Listed below are 11 crystals that contain molybdenum together with their volume per atom, Fermi velocity and density of states near the Fermi level. These quantities were computed at the TM level, and VASP 6.6.1 was used for all calculations.

| crystal | structure | volume per atom (Å³) | mean Fermi velocity (×10⁵ m/s) | DOS within 0.2 eV of the Fermi level (states/eV per atom) |
|---|---|---|---|---|
| AlMo3 | Fm-3m | 15.241 | 4.444 | 0.83 |
| Pd2Mo | I4/mmm | 14.972 | 2.039 | 0.87 |
| PtIrWMo | Pmmm | 14.896 | 4.912 | 0.58 |
| IrRuWMo | Pmmm | 14.697 | 6.026 | 0.77 |
| RhIrWMo | Pmmm | 14.654 | 7.004 | 0.49 |
| TaMoN2 | P-6m2 | 10.464 | 4.657 | 0.47 |
| NbMoN2 | P-6m2 | 10.450 | 4.765 | 0.46 |
| MoC | WC type | 10.280 | 5.602 | 0.21 |
| WMoN2 | P-6m2 | 10.191 | 6.179 | 0.54 |
| VMoB2 | Amm2 | 9.629 | 4.491 | 0.46 |
| VMoN2 | P-6m2 | 9.345 | 4.248 | 0.48 |

Crystals with a larger volume per atom tend to have a higher density of states near the Fermi level as well. This tendency does not hold for TaMoN2 and WMoN2. Although TaMoN2 has the larger volume per atom of the two (10.464 Å³ against 10.191 Å³), its density of states near the Fermi level, 0.47 states/eV per atom, is lower than that of WMoN2, 0.54 states/eV per atom. The synthesizability of these crystals cannot be inferred from calculations of this kind, and a number of them exist only on paper.